Crystals that contain tin: minimum optical phonon frequency and elastic constant C12

For 13 crystals that contain tin, the minimum optical phonon frequency and elastic constant C12 are given in the following table. The values were obtained from calculations with PBEsol in the unnamed plane-wave code.

```
crystal     structure  min. optical phonon at Γ (cm⁻¹)  C12 (GPa)
Cs2Sn2O3         R-3m                               36         21
PdSnBr6           R-3                               41         12
Mg2PtSn      P6_3/mmc                               48        118
Si2Ge3Sn         P3m1                               49         40
Cu3AuSn4        P-3m1                               58         83
Zn2GeSnAs4        I-4                               62         48
CoCuSn4        P4/mmm                               65         80
MgCdSn2P4         I-4                               66         51
Si7SnC8          P3m1                               76        107
Ni2CuSn3         R-3c                               81        101
InCu6Sn         P-6m2                               84        104
ZnGa2SnN4       I-42m                              160        136
CoRu2Sn       Heusler                              180        186
```

A higher elastic constant C12 mostly goes with a higher minimum optical phonon frequency in this table, but not in every case. Not all crystals follow the trend, as Mg2PtSn and MgCdSn2P4 show. The elastic constant C12 is higher for Mg2PtSn (118 GPa versus 51 GPa), but the minimum optical phonon frequency of Mg2PtSn, 48 cm⁻¹, is lower than that of MgCdSn2P4, 66 cm⁻¹. Of all crystals in the table, CoRu2Sn has the highest minimum optical phonon frequency, 180 cm⁻¹, while Cs2Sn2O3 has the lowest minimum optical phonon frequency, 36 cm⁻¹.

Calculations like these are not able to show that every one of these crystals can be made. A number of them exist only on paper.